For 12 films that contain iridium, the table lists surface energy and density of states near the Fermi level. These are calculated values, obtained with PBEsol in VASP.

| crystal | crystal structure | film | surface energy (J/m²) | DOS within 0.2 eV of the Fermi level (states/eV per atom) |
|---|---|---|---|---|
| Co3Ni2Ir(10-10) | P-3m1 | 8.8 Å | 2.57 | 1.30 |
| Ir6Ru(100) | C2/m | 12.7 Å | 3.60 | 1.15 |
| AlGaIrRu(110) | P4mm | 6.3 Å | 2.23 | 0.92 |
| Al4NiIr2Ru(10-10) | R-3m | 4.8 Å | 2.56 | 0.74 |
| IrRuO4(010) | Cmmm | 12.6 Å | 1.51 | 0.56 |
| MgIr2Si(110) | Heusler | 6.3 Å | 1.62 | 0.56 |
| NiIrSi2(110) | Pmm2 | 4.5 Å | 1.41 | 0.55 |
| PtIrSi2(010) | P2_1/m | 3.6 Å | 1.66 | 0.50 |
| Ga3Ir(100) | P4_2/mnm | 6.5 Å | 1.63 | 0.48 |
| Ir2RuSi6(100) | I4/mmm | 7.9 Å | 1.46 | 0.43 |
| AgIrGe2(100) | Pmn2_1 | 7.4 Å | 1.00 | 0.38 |
| AlIr(110) | CsCl type | 10.6 Å | 2.09 | 0.32 |

The surface energy ranges from 1.00 J/m² for AgIrGe2(100) up to 3.60 J/m² for Ir6Ru(100). The table suggests that the density of states near the Fermi level tends to be higher in crystals whose surface energy is higher, at least as a rule. Take AlIr(110) and NiIrSi2(110), which do not fit: the surface energy of AlIr(110) is higher (2.09 J/m², against 1.41 J/m² for NiIrSi2(110)), whilst its density of states near the Fermi level is lower (0.32 states/eV per atom, against 0.55 states/eV per atom). Split the table into the 4 crystals that contain silicon and the rest, and the mean surface energy is 1.54 J/m² in the first group and 2.15 J/m² in the second.